### Crystals that contain titanium: elastic constant C11, minimum direct gap, elastic constant C44 and shear modulus

We ran r2SCAN calculations in VASP for 17 crystals that contain titanium. The table shows the resulting elastic constant C11, minimum direct gap, elastic constant C44 and shear modulus.

| crystal | structure | C11 (GPa) | minimum direct gap (eV) | C44 (GPa) | shear modulus (GPa) |
|---|---|---|---|---|---|
| SrTiGaIr | F-43m | 165.0 | 1.1 | 1 | 8.4 |
| Rb2TiCl6 | Fm-3m | 23.2 | 2.5 | 11 | 8.3 |
| MgTiN2 | P3m1 | 314.4 | 2.1 | 13 | 45.2 |
| BaTiF6 | R-3m | 107.4 | 5.1 | 18 | 27.6 |
| TiPbBi2O6 | R3 | 162.0 | 2.6 | 20 | 12.0 |
| TiCdCu2Se4 | I-42m | 82.0 | 0.8 | 20 | 17.1 |
| TiSF2 | P4/mmm | 253.8 | 0.4 | 37 | 55.6 |
| TiSiO4 | F-43m | 145.7 | 4.8 | 38 | 28.3 |
| TiO2 | I4_1/amd | 371.3 | 2.8 | 51 | 63.1 |
| Ti2SiGeO8 | I-4m2 | 383.8 | 3.1 | 92 | 93.0 |
| MgTiN2 | I-42d | 212.3 | 3.1 | 95 | 65.1 |
| Ba2ZrTiO6 | P4mm | 309.7 | 2.8 | 98 | 96.8 |
| Ba2HfTiO6 | P4mm | 324.7 | 3.0 | 106 | 103.9 |
| MgTiGaIr | F-43m | 195.1 | 1.4 | 117 | 63.6 |
| TiMnIrGe | F-43m | 395.6 | 0.8 | 118 | 117.6 |
| TiRu2Sn | Heusler | 393.3 | 0.3 | 118 | 120.3 |
| TiAlFeCo | F-43m | 405.6 | 0.4 | 148 | 148.5 |

A higher shear modulus mostly goes with a higher elastic constant C44 here. Compare MgTiN2 (P3m1) (shear modulus 45.2 GPa, elastic constant C44 13 GPa) with TiPbBi2O6 (shear modulus 12.0 GPa, elastic constant C44 20 GPa). Here the crystal with the higher shear modulus has the lower elastic constant C44. Of all entries, TiAlFeCo has the highest shear modulus, 148.5 GPa. Rb2TiCl6 has the lowest one, 8.3 GPa.